## Computed work function and density of states near the Fermi level for a set of films with (101) faces that contain silicon

For 8 films with (101) faces that contain silicon, the work function and density of states near the Fermi level were calculated with LDA, using SIESTA 5.4.2. The results are given in the table below. Before these calculations, the structures were relaxed with PBEsol.

\begin{tabular}{lrrrr}
\hline
crystal & crystal structure & film & work function (eV) & DOS within 0.2 eV of the Fermi level (states/eV per atom) \\
\hline
CoNiSi4(101) & P4/mmm & 12.3 Å & 5.0 & 0.263 \\
NiRuSi3Ge(101) & – & 13 Å, Ge at the surface & 4.6 & 0.307 \\
NiRuSi4(101) & – & 13 Å, Si at the surface & 5.1 & 0.341 \\
WSi2(101) & I4/mmm & 14.8 Å & 5.1 & 0.367 \\
AlNiRuSi3(101) & – & 13 Å, Al at the surface & 4.3 & 0.429 \\
Ta10Si3Pb2(101) & – & 10 Å, Pb at the surface & 4.1 & 0.750 \\
Ta2Si(101) & – & 10 Å, Si at the surface & 4.0 & 0.823 \\
Zr2Si(101) & I4/mcm & 6.2 Å & 3.1 & 1.034 \\
\hline
\end{tabular}

The mean work function is 4.8 eV for the 4 crystals that contain nickel, and 4.1 eV for all the others. The work function and the density of states near the Fermi level mostly move in opposite directions. A crystal with a larger work function usually has a lower density of states near the Fermi level. Comparing WSi2(101) with NiRuSi3Ge(101) shows an exception. The work function of WSi2(101) is larger (5.1 eV against 4.6 eV), while its density of states near the Fermi level is higher (0.367 states/eV per atom against 0.307 states/eV per atom).